The table lists 12 crystals of space group P-42m together with their band gap and volume per atom, calculated with PBE in CP2K. Unlike the other columns, the mean atomic mass is obtained from the formula and not from calculation.

| crystal | band gap (eV) | volume per atom (Å³) | mean atomic mass (u) |
|---|---|---|---|
| AlGa2BP4 | 1.035 | 18.36 | 37.6 |
| Zr2HfTiO8 | 3.334 | 11.05 | 44.7 |
| Zr3HfSe8 | 0.465 | 24.26 | 90.3 |
| AlGa2SbN4 | 0.000 | 13.34 | 43.0 |
| Zr2HfTiS8 | 0.577 | 20.10 | 55.4 |
| CdPtPb | 0.000 | 24.43 | 171.6 |
| Zn4TeSe2O | 0.000 | 21.72 | 70.4 |
| Ti4H5 | 0.000 | 9.06 | 21.8 |
| ZnGa2S4 | 1.868 | 21.38 | 47.6 |
| YAlGa2N4 | 1.345 | 13.10 | 38.9 |
| In4Sb2AsP | 0.000 | 32.38 | 101.1 |
| Si2Ge5C | 0.000 | 19.84 | 53.9 |

Crystals with a larger volume per atom tend to have a higher mean atomic mass as well. A counterexample is provided by AlGa2BP4 and Zr2HfTiO8. The volume per atom is 18.36 Å³ for AlGa2BP4 and 11.05 Å³ for Zr2HfTiO8, so that of AlGa2BP4 is larger. The mean atomic mass is 37.6 u for AlGa2BP4 and 44.7 u for Zr2HfTiO8, so that of AlGa2BP4 is lower. The 3 crystals that contain titanium have a mean volume per atom of 13.40 Å³. For the remaining crystals the mean is 20.98 Å³. For Zr3HfSe8 and CdPtPb, nearly equal values of volume per atom (24.26 Å³, 24.43 Å³) are accompanied by clearly different values of mean atomic mass (90.3 u, 171.6 u). With respect to the volume per atom, the extremes are In4Sb2AsP at 32.38 Å³ and Ti4H5 at 9.06 Å³.

With PBE, the calculated volumes tend to exceed the measured values slightly. The densities are correspondingly somewhat too low.